# Surface energy and mean nearest-neighbour distance calculated for films that contain nitrogen

The table lists the surface energy and mean nearest-neighbour distance of 16 films that contain nitrogen, as calculated with PBE in Quantum ESPRESSO 7.5.

| crystal | crystal structure | film | surface energy (J/m²) | mean nearest-neighbour distance (Å) |
|---|---|---|---|---|
| RuMoN2(100) | Pnnm | 4.9 Å | 0.7 | 2.070 |
| ZrTi2N3(010) | Immm | 6.6 Å | 1.2 | 2.108 |
| Nb3CN2(010) | Immm | 8.8 Å | 1.3 | 2.157 |
| InN(110) | zinc blende | 12.5 Å | 1.3 | 2.148 |
| Zr2CN(110) | P4/mmm | 9.3 Å | 1.4 | 2.238 |
| ScHf4N5(001) | I4/m | 9.0 Å | 1.5 | 2.172 |
| Al2InN3(11-20) | P3m1 | 6.5 Å | 1.5 | 1.884 |
| Hf4N3(100) | I4/mmm | 9.1 Å | 1.6 | 2.207 |
| Hf3N2(11-20) | R-3m | 11.3 Å | 2.4 | 2.189 |
| HfN(110) | rock salt | 9.6 Å | 2.6 | 2.207 |
| TiN(110) | rock salt | 9.0 Å | 2.6 | 2.050 |
| Sc2InN3(10-10) | P-3m1 | 11.2 Å | 2.6 | 2.136 |
| ZrN(110) | rock salt | 4.9 Å | 2.7 | 2.227 |
| ZrHf3N4(11-20) | R-3m | 6.4 Å | 2.7 | 2.169 |
| Nb2VN3(100) | Pmn2_1 | 8.7 Å | 2.8 | 2.081 |
| Sc4AlN5(100) | C2/m | 18.2 Å | 3.3 | 2.116 |

Of all entries, the surface energy is highest for Sc4AlN5(100) (3.3 J/m²) and lowest for RuMoN2(100) (0.7 J/m²). No clear relation between the mean nearest-neighbour distance and the surface energy is apparent in this table. The mean nearest-neighbour distance of ScHf4N5(001) (2.172 Å) is nearly the same as that of ZrHf3N4(11-20) (2.169 Å), but the surface energy differs clearly: 1.5 J/m² against 2.7 J/m².